Below are maximum atomic spin moment and band gap of 11 crystals of space group Cm. All values were calculated in CP2K with LDA. Before these calculations, each structure was relaxed with PBEsol.

| crystal | max. spin moment of an atom (μB) | band gap (eV) |
|---|---|---|
| FeCo2NiB2 | 2.11 | 0.000 |
| FeCo | 2.72 | 0.000 |
| Cs4V2S5 | 2.21 | 0.000 |
| CoH2O2 | 2.62 | 0.000 |
| Zn3CuO4 | 0.55 | 0.000 |
| Mn2CuAsSe4 | 4.29 | 0.270 |
| MnCdTeSe | 4.74 | 0.292 |
| Cs4Cr2S5 | 3.17 | 0.353 |
| MnCdSeS | 4.49 | 0.765 |
| MnCd2Te3 | 4.56 | 1.125 |
| MnCdS2 | 4.47 | 1.169 |

On the whole, the maximum atomic spin moment is larger where the band gap is larger. The trend does not hold for MnCdS2 and MnCdTeSe. MnCdS2 has the larger band gap, 1.169 eV against 0.292 eV, but its maximum atomic spin moment is smaller, 4.47 μB against 4.74 μB. As is usual for LDA, the calculated band gaps fall short of measured ones.